Computed band gap and electron affinity in films that contain oxygen

Calculations with r2SCAN in VASP give the band gap and electron affinity of the 18 films that contain oxygen listed here. The calculations start from structures that had already been relaxed with PBE.

```
crystal          crystal structure                     film  band gap (eV)  electron affinity (eV)
AlGa2InO6(100)                   –  12 Å, In at the surface           2.82                    4.08
PbSbAsO6(11-20)               P312                    5.2 Å           3.22                    3.85
Bi2SeO2(101)                I4/mmm                    7.5 Å           2.06                    2.90
SrSb2O6(11-20)               P-31m                    8.0 Å           2.32                    5.10
Y2Te2O(11-20)                P-6m2                    8.0 Å           1.20                    3.25
Ga2O3(100)                    C2/m                   12.1 Å           2.60                    4.80
NaLaSeO(11-20)                 R3m                   12.0 Å           2.22                    2.03
Zr2HfO6(010)                     –   8 Å, Hf at the surface           2.45                    1.57
Mg3Zn2O5(110)               I4/mmm                    4.3 Å           2.61                    2.70
SiGeO4(010)                   Cmmm                   12.4 Å           2.60                    5.57
SiO2(100)                 P4_12_12                   12.7 Å           2.91                    4.32
TiSiO4(010)                 Pmn2_1                    9.0 Å           3.30                    4.70
Mg5CdO6(100)                  C2/m                    4.6 Å           0.31                    3.47
NbVO5(100)                  Pmn2_1                    9.3 Å           1.95                    5.12
HfSiO4(110)               I4_1/amd                    4.7 Å           4.44                    3.78
ZrO2(100)                 P4_2/mnm                    4.9 Å           4.73                    3.19
HfO2(100)                   Pca2_1                   10.5 Å           4.57                    2.81
Li2CuO2(010)                  Immm                    5.6 Å           0.82                    3.09
```

In this table, the band gap and the electron affinity show no clear relation to each other. Ga2O3(100) and Mg3Zn2O5(110) have nearly the same band gap (2.60 eV and 2.61 eV) but clearly different values of the electron affinity: 4.80 eV and 2.70 eV.